The distance to the site's neighbours and change in volume per atom shown here for 12 lead-doped crystals that contain arsenic come from PBEsol calculations run in GPAW.

| crystal | crystal structure | defect | mean distance to neighbours (Å) | change in volume (%) |
|---|---|---|---|---|
| Al2GaAs3 | C2/m | Pb-doped, cell of 30 atoms | 2.874 | 2.5 |
| AlGa3Sb2As2 | P-4m2 | Pb-doped, cell of 32 atoms | 2.871 | 2.4 |
| AlInSbAs | R3m | Pb-doped, cell of 32 atoms | 2.825 | 1.2 |
| AlGaSbAs | Pmm2 | Pb-doped, cell of 32 atoms | 2.818 | 2.5 |
| GaInAs2 | P-4m2 | Pb-doped, cell of 32 atoms | 2.757 | 2.6 |
| Al3Ga2InAs6 | Pm | Pb-doped, cell of 24 atoms | 2.743 | 3.3 |
| AlGa2InAs4 | Pm | Pb-doped, cell of 32 atoms | 2.740 | 2.8 |
| Al2Ga3SbAs4 | R3m | Pb-doped, cell of 30 atoms | 2.739 | 2.6 |
| In2AsP | R3m | Pb-doped, cell of 28 atoms | 2.714 | 1.9 |
| Ga3In2As5 | R3m | Pb-doped, cell of 30 atoms | 2.713 | 1.5 |
| Al5As3P2 | R3m | Pb-doped, cell of 40 atoms | 2.682 | 1.6 |
| FeAs2 | Pnnm | Pb-doped, cell of 24 atoms | 2.588 | 3.0 |

The largest distance to the site's neighbours in the table belongs to Pb-doped Al2GaAs3, at 2.874 Å, and the smallest distance to the site's neighbours belongs to Pb-doped FeAs2, at 2.588 Å. In this table, the change in volume per atom and the distance to the site's neighbours don't seem to be related in any clear way.